Here we look at 7 crystals that contain oxygen. Their net spin moments per atom, given in the table, come from calculations with LDA carried out in FLEUR MaX-R8.1. The calculations were done on structures relaxed beforehand with a separate method, PBEsol. The mean atomic mass is simply obtained from the formula of each crystal, not from the calculations.

```
crystal           structure  mean atomic mass (u)  net moment per atom (μB)
TiVO4                  Cmmm                 27.13                      0.16
SmNiO3     cubic perovskite                 51.41                      0.97
BaTiFe2O6                R3                 39.29                      0.00
LaEuO3                 P3m1                 67.77                      1.20
Ba2TaFeO6             Fm-3m                 60.74                      0.48
NdOF                   R-3m                 59.75                      1.00
Sr2RuSnO6            P4/mbm                 49.10                      0.09
```

The net spin moment per atom is largest for LaEuO3, at 1.20 μB, and smallest for BaTiFe2O6, at 0.00 μB. The net spin moment per atom and the mean atomic mass tend to rise together: where the net spin moment per atom is larger, the mean atomic mass is usually higher too. One exception is TiVO4 compared with BaTiFe2O6. Its net spin moment per atom of 0.16 μB exceeds the 0.00 μB of BaTiFe2O6, while its mean atomic mass of 27.13 u is lower than the 39.29 u of BaTiFe2O6.